Here are band gaps for 13 crystals of space group Pm. The calculations used G0W0@PBEsol and were carried out in VASP. The structures used here come from an earlier relaxation with PBE. The mean atomic mass follows directly from the formula of each crystal.

| crystal | mean atomic mass (u) | band gap (eV) |
|---|---|---|
| GaAl3N4 | 25.84 | 4.796 |
| AlGa2BP4 | 37.64 | 1.378 |
| Ga3AlN4 | 36.52 | 3.418 |
| MgZn2CdO4 | 41.43 | 1.564 |
| BaTiSO2 | 49.85 | 3.438 |
| TaSbO5 | 54.67 | 2.640 |
| Al2In2SbAs2P | 73.27 | 0.803 |
| Al4SbAs2P | 51.31 | 1.258 |
| WSnO5 | 54.65 | 1.968 |
| ScAlGaBP4 | 34.55 | 1.131 |
| ScAl2GaN4 | 28.08 | 4.034 |
| Ga3AlAs4 | 66.98 | 1.040 |
| Al2GaSb2As | 73.69 | 0.994 |

The band gap ranges from 0.803 eV for Al2In2SbAs2P to 4.796 eV for GaAl3N4. Where the band gap is larger, the mean atomic mass is usually lower. TaSbO5 and ScAlGaBP4 run against this tendency. The band gap of TaSbO5 is larger, at 2.640 eV against 1.131 eV. Yet its mean atomic mass is higher, at 54.67 u against 34.55 u. The mean band gap is 4.083 eV for the 3 crystals that contain nitrogen. For the remaining crystals it is 1.621 eV.